Each row of the table corresponds to one of 12 crystals that contain germanium and gives its elastic constant C44, longitudinal speed of sound and density. The values were calculated with SevenNet-0 using SevenNet.

| crystal | structure | C44 (GPa) | longitudinal speed of sound (km/s) | density (g/cm³) |
|---|---|---|---|---|
| BeGeN2 | I-42d | 167 | 8.50 | 4.86 |
| MgGeN2 | R-3m | 76 | 7.71 | 5.26 |
| Zr3Co3SiGe2 | P-6 | 73 | 5.44 | 7.46 |
| Ge2SeS | R-3m | 61 | 4.53 | 4.90 |
| Hf3Ge3N8 | P-6 | 34 | 5.21 | 6.89 |
| Ca6GeSnO2 | P4/mmm | 34 | 5.26 | 3.51 |
| SiGeSn2O8 | I-4 | 26 | 6.21 | 6.16 |
| SiGeO4 | I-4 | 23 | 4.45 | 2.84 |
| Ca3GeS | Pm-3m | 16 | 5.74 | 2.56 |
| CdGeAs2 | I-42d | 15 | 3.51 | 5.26 |
| BaAuSi2Ge | I4mm | 15 | 3.33 | 6.99 |
| ZrGe | rock salt | 12 | 4.74 | 6.52 |

Of all entries, BeGeN2 has the highest elastic constant C44, at 167 GPa, while ZrGe has the lowest elastic constant C44, at 12 GPa. The longitudinal speeds of sound and elastic constants C44 in the table broadly rise together, so that a crystal with a higher longitudinal speed of sound usually also has a higher elastic constant C44.

An example that runs the other way is Ca3GeS, whose longitudinal speed of sound of 5.74 km/s is higher than the 4.53 km/s of Ge2SeS, while its elastic constant C44, 16 GPa, is lower than the 61 GPa found for Ge2SeS. For the 3 crystals that contain nitrogen, the mean elastic constant C44 comes to 92 GPa, against 31 GPa for the other entries.